This table holds the gap between filled and empty levels and maximum atomic spin moment that I calculated for 8 lead-doped crystals that contain oxygen. The calculations were done with PBE in GPAW 26.7.0. Before these calculations, I had relaxed the crystal structures with PBEsol.

| crystal | crystal structure | defect | gap between filled and empty levels (eV) | max. spin moment of an atom (μB) |
|---|---|---|---|---|
| AlGaO3 | R-3 | Pb-doped, cell of 40 atoms | 0.00 | 0.225 |
| Al2GaInO6 | R3 | Pb-doped, cell of 40 atoms | 0.00 | 0.214 |
| AlGa2InO6 | R3 | Pb-doped, cell of 40 atoms | 0.00 | 0.208 |
| Li3Al2GaO6 | C2/m | Pb-doped, cell of 36 atoms | 0.00 | 0.229 |
| Al3GaO6 | R3 | Pb-doped, cell of 40 atoms | 0.04 | 0.238 |
| Sc3InO6 | R3 | Pb-doped, cell of 40 atoms | 0.15 | 0.214 |
| ScGaBi2O6 | R3 | Pb-doped, cell of 40 atoms | 0.18 | 0.177 |
| Li3PO4 | P-43n | Pb-doped, cell of 32 atoms | 1.01 | 0.255 |

Averaged over the 5 crystals that contain aluminium, the gap between filled and empty levels is 0.01 eV, against 0.45 eV for the remaining ones. Comparing the maximum atomic spin moment with the gap between filled and empty levels, I find no consistent pattern.